### Point defects in crystals that contain silicon and their calculated change in volume per atom, maximum gap near the Fermi level and distance to the site's neighbours

Using VASP with r2SCAN, the change in volume per atom, maximum gap near the Fermi level and distance to the site's neighbours were calculated for 13 point defects in crystals that contain silicon, and the results are collected below.

```
crystal    crystal structure                      defect  change in volume (%)  max. gap near the Fermi level (eV)  mean distance to neighbours (Å)
ZnSiN2                  R-3m  Li-doped, cell of 28 atoms                -1.073                               3.320                            2.204
Si5Ge                 Cmc2_1   P-doped, cell of 36 atoms                -0.369                               0.437                            2.358
TiSiC2                   R3m                     3.85% P                 2.132                               1.494                            2.273
Si4Sn                   C2/m                      25% Bi                 0.837                               0.273                            2.701
KAlSiO4                 P31c  Ge-doped, cell of 42 atoms                 1.107                               5.038                            1.739
Si3Ge                  P-6m2   B-doped, cell of 32 atoms                -2.817                               0.489                            2.108
SiGe4                  I-4m2                    6.25% Al                 0.693                               0.453                            2.453
SiGe5C6                 P31m                    6.67% Al                 0.147                               0.713                            2.000
Si4Ge3Sn                  Cm  Ga-doped, cell of 32 atoms                -1.504                               0.283                            2.422
In2SiGeO7                 Cm  Cl-doped, cell of 33 atoms                 4.783                               2.627                            2.202
Si7SnC8                  R3m                     4.76% P                -0.248                               0.670                            1.836
Si7Ge                   Amm2  In-doped, cell of 32 atoms                 1.470                               0.294                            2.543
SiGe3O8                  R-3  Ga-doped, cell of 24 atoms                 1.127                               2.463                            1.998
```

A larger maximum gap near the Fermi level is, for the most part, accompanied by a smaller distance to the site's neighbours. The tendency does not hold for Li-doped ZnSiN2 compared with Si7SnC8 with 4.76% P. Although the maximum gap near the Fermi level of Li-doped ZnSiN2 is larger, 3.320 eV as opposed to 0.670 eV, its distance to the site's neighbours of 2.204 Å is larger than the 1.836 Å of Si7SnC8 with 4.76% P.